## Results for point defects in crystals that contain oxygen: gap between filled and empty levels and substitution energy

This table covers 10 point defects in crystals that contain oxygen. The gap between filled and empty levels and substitution energy shown for each were computed with PBEsol, and the runs were done in Quantum ESPRESSO.

```
crystal,crystal structure,defect,gap between filled and empty levels (eV),substitution energy (eV)
SnO2,P4_2/mnm,"Y-doped, cell of 24 atoms",0.000,-2.377
SrTiO3,I4/mcm,"Hf-doped, cell of 40 atoms",2.151,-0.778
NaLaTi2O6,I-42m,"Li-doped, cell of 40 atoms",2.107,0.137
ScTaO4,Pnc2,"La-doped, cell of 24 atoms",3.456,0.769
Li2WO4,spinel,"Ta-doped, cell of 28 atoms",0.000,0.879
Hf2GeO6,C222,"In-doped, cell of 36 atoms",0.000,3.724
LiSiNO,Pca2_1,"Ag-doped, cell of 32 atoms",3.478,3.883
Mg3ZnO4,Pmm2,"Cl-doped, cell of 32 atoms",0.000,4.468
LiBO2,I-42d,"Co-doped, cell of 32 atoms",0.207,5.748
BaSrTi2O6,P4mm,"In-doped, cell of 40 atoms",0.000,6.824
```

The gap between filled and empty levels and the substitution energy do not show any clear connection across these crystals.